For 8 crystals that contain barium, the table gives the formation energy and band gap as obtained from LDA calculations carried out with Quantum ESPRESSO 7.5. The mean atomic mass in the table is not a result of the calculations but follows directly from the chemical formula.

```
crystal      structure  formation energy (eV/atom)  mean atomic mass (u)  band gap (eV)
Ba2Cl3F          Pn-3m                      -2.988                  66.7          5.275
Ba4Cl5F3         P-43m                      -3.121                  65.3          5.229
Ba4Sn5PbO15     P4/mmm                      -2.367                  63.6          1.151
BaMg2SbAs         C2/m                      -0.887                  76.5          0.773
BaZn2As2          Pnma                      -0.695                  83.6          0.000
KBaTi2O6        P4/mmm                      -3.072                  36.8          0.000
Ba2IrO4         I4/mmm                      -2.261                  75.8          0.000
BaAuSi2Ge         I4mm                      -0.478                  92.6          0.000
```

- The highest formation energy in the table belongs to BaAuSi2Ge (-0.478 eV/atom), the lowest to Ba4Cl5F3 (-3.121 eV/atom).
- The formation energy and the mean atomic mass go roughly hand in hand: a higher formation energy usually comes with a higher mean atomic mass.
- Ba4Sn5PbO15 and Ba2Cl3F go against this trend. Ba4Sn5PbO15 has the higher formation energy of the two (-2.367 eV/atom against -2.988 eV/atom), yet its mean atomic mass, 63.6 u, is lower than that of Ba2Cl3F, 66.7 u.